## Minimum direct gaps of crystals that contain potassium

We report the minimum direct gaps of 9 crystals that contain potassium, calculated at the PBEsol0 level with VASP 6.6.1. Structural relaxation was done separately, with PBE. The mean atomic mass is set by the formula, not by the calculations.

| crystal | structure | minimum direct gap (eV) | mean atomic mass (u) |
|---|---|---|---|
| K2NaNb3Se9 | P3m1 | 1.55 | 72.71 |
| K2CuAs | Cmcm | 2.49 | 54.17 |
| KNbCu2Se4 | Ama2 | 3.03 | 71.87 |
| K4SnS4 | P-43m | 3.57 | 44.82 |
| K2Se | antifluorite | 3.68 | 52.39 |
| KNbO3 | cubic perovskite | 3.94 | 36.00 |
| K2S | antifluorite | 4.06 | 36.75 |
| K2NaNb3O9 | P3m1 | 4.68 | 34.93 |
| KNbO3 | Amm2 | 5.05 | 36.00 |

Crystals with a higher mean atomic mass tend to have a smaller minimum direct gap. For KNbCu2Se4 and K2CuAs the pattern is reversed: KNbCu2Se4 leads in mean atomic mass (71.87 u against 54.17 u), yet its minimum direct gap is larger (3.03 eV against 2.49 eV). With almost equal mean atomic masses of 72.71 u and 71.87 u, K2NaNb3Se9 and KNbCu2Se4 still differ clearly in minimum direct gap: 1.55 eV against 3.03 eV.